## The effective electron mass and minimum direct gap of crystals of space group C2/m

This table collects the effective electron mass and minimum direct gap of 13 crystals of space group C2/m. Each value was calculated in GPAW with r2SCAN+D3(BJ).

```
crystal      electron mass (mₑ)  minimum direct gap (eV)
BiSbTe3                    0.12                     0.43
GeAs                       0.12                     0.64
AsPTe3                     0.13                     0.64
Bi6Te7Se2                  0.14                     0.74
TeBr                       0.31                     1.18
PtSnS4                     0.44                     1.52
PtSn2S6                    0.46                     1.74
Pt3SnS8                    0.50                     1.47
Zr2PtSnS8                  0.53                     1.23
BiBr3                      0.67                     3.05
ZrMo2O8                    1.01                     3.42
Mg3Bi2S2Cl8                1.01                     2.35
Hg3Bi2S2Cl8                1.42                     3.51
```

The effective electron mass and the minimum direct gap tend to rise together: where the effective electron mass is larger, the minimum direct gap is mostly larger too. Zr2PtSnS8 and PtSnS4 run against this tendency. Zr2PtSnS8 has the larger effective electron mass of the two (0.53 mₑ and 0.44 mₑ), while its minimum direct gap is smaller (1.23 eV and 1.52 eV).